# Calculated volume per atom and shear modulus of crystals that contain yttrium

This table gives calculated volume per atom and shear modulus for 9 crystals that contain yttrium. The method is PET-MAD-S 1.6, and the program is UPET 0.3.1.

<table>
<tr><th>crystal</th><th>structure</th><th>volume per atom (Å³)</th><th>shear modulus (GPa)</th></tr>
<tr><td>YIn5N6</td><td>P31m</td><td>16.02</td><td>48</td></tr>
<tr><td>YGaN2</td><td>P-4m2</td><td>14.56</td><td>43</td></tr>
<tr><td>Y2BiP3</td><td>P-6m2</td><td>24.22</td><td>41</td></tr>
<tr><td>NaY2CuS4</td><td>Cmcm</td><td>21.69</td><td>33</td></tr>
<tr><td>Y4PSe3</td><td>Pm-3m</td><td>23.62</td><td>33</td></tr>
<tr><td>Y2TlCuS4</td><td>Cmcm</td><td>23.04</td><td>33</td></tr>
<tr><td>Y4Te2Se</td><td>R-3m</td><td>29.24</td><td>29</td></tr>
<tr><td>Y2GaIn2As</td><td>Amm2</td><td>23.26</td><td>19</td></tr>
<tr><td>YP</td><td>zinc blende</td><td>31.07</td><td>5</td></tr>
</table>

In general, the volume per atom is smaller where the shear modulus is higher, though not in every case. The tendency does not hold for Y2BiP3 and NaY2CuS4. The shear modulus of Y2BiP3 is higher (41 GPa against 33 GPa), but its volume per atom is larger (24.22 Å³ against 21.69 Å³).